## Formation energy, effective electron mass and minimum direct gap in a set of crystals that contain nitrogen

The 16 crystals that contain nitrogen in the table below are compared by their formation energy, effective electron mass and minimum direct gap, which were computed with SIESTA at the PBEsol level.

| crystal | formation energy (eV/atom) | electron mass (mₑ) | minimum direct gap (eV) |
|---|---|---|---|
| Sn3N4 (P31c) | 0.1374 | 0.103 | 0.39 |
| Ge3Sn3N8 (Pm) | 0.0568 | 0.161 | 0.68 |
| BaCdC2S2N2Cl2 (Pm) | -0.6807 | 0.672 | 2.57 |
| HfGe2N4 (P2_1/m) | -0.7351 | 0.389 | 1.84 |
| YGaInN3 (Cm) | -0.8552 | 0.345 | 1.91 |
| Zr3Sn3N8 (R-3m) | -0.8613 | 0.502 | 1.73 |
| ScAlIn2N4 (I-4m2) | -0.8639 | 0.144 | 1.01 |
| Li4IN (R-3m) | -0.8697 | 0.375 | 1.90 |
| Sr2SiCN4 (C2/m) | -0.8727 | 0.576 | 1.65 |
| ScInN2 (Pna2_1) | -1.0687 | 0.499 | 2.28 |
| HfSi5N8 (I-4) | -1.3055 | 0.823 | 3.36 |
| Sc4In3N7 (Cm) | -1.3263 | 0.681 | 1.71 |
| Zr3Si3N8 (R-3m) | -1.3388 | 0.476 | 1.42 |
| YScGaN3 (Cm) | -1.5006 | 0.502 | 2.55 |
| YScGaN3 (P3m1) | -1.5384 | 0.346 | 1.72 |
| ScAl2N3 (P3m1) | -1.6481 | 1.012 | 2.98 |

There is a tendency in the table for a larger minimum direct gap to go together with a larger effective electron mass, even if not every crystal fits it. Not all crystals fit this pattern, as the case of YGaInN3 and Sr2SiCN4 shows: the minimum direct gap of YGaInN3 is larger (1.91 eV against 1.65 eV), while its effective electron mass is smaller (0.345 mₑ against 0.576 mₑ). This is not the only exception, as the values for ScInN2 and Sc4In3N7 show too: at 2.28 eV, the minimum direct gap of ScInN2 is larger than the 1.71 eV of Sc4In3N7, but the effective electron mass of ScInN2, 0.499 mₑ, is smaller than the 0.681 mₑ of Sc4In3N7.